## Crystals of space group P-6m2 that contain oxygen compared by elastic constant C33, mean nearest-neighbour distance and Young's modulus

MACE 0.3.16 calculations at the MACE-MPA-0 level gave the elastic constant C33, mean nearest-neighbour distance and Young's modulus of 11 crystals of space group P-6m2 that contain oxygen shown in the table. The calculations say nothing about whether all of these crystals can be made, and some of them exist only on paper.

```
crystal    C33 (GPa)  mean nearest-neighbour distance (Å)  Young's modulus (GPa)
ScTaCO           453                               2.2287                    330
Al2InCuO4        393                               1.9644                    194
LuSc2AlO6        231                               2.0201                    172
ScGaIn2O6        229                               2.0557                    167
Y2MnCoO6         217                               2.0025                    136
Sc2CoSnO6        183                               2.0288                    100
MgIn2GeO6        165                               1.9892                    129
La2InBiO6        146                               2.2669                    107
Sc2ZnGeO6        136                               1.9469                    114
ZnIn2GeO6         97                               1.9849                    107
KCa4AsO3          43                               2.3895                     42
```

A higher Young's modulus usually goes together with a higher elastic constant C33 in this table. One exception is Sc2ZnGeO6. Its Young's modulus is higher than that of Sc2CoSnO6 (114 GPa against 100 GPa), but its elastic constant C33, 136 GPa, is lower than that of Sc2CoSnO6, 183 GPa. The mean elastic constant C33 is 133 GPa for the 3 crystals that contain germanium and 237 GPa for all other crystals in the table.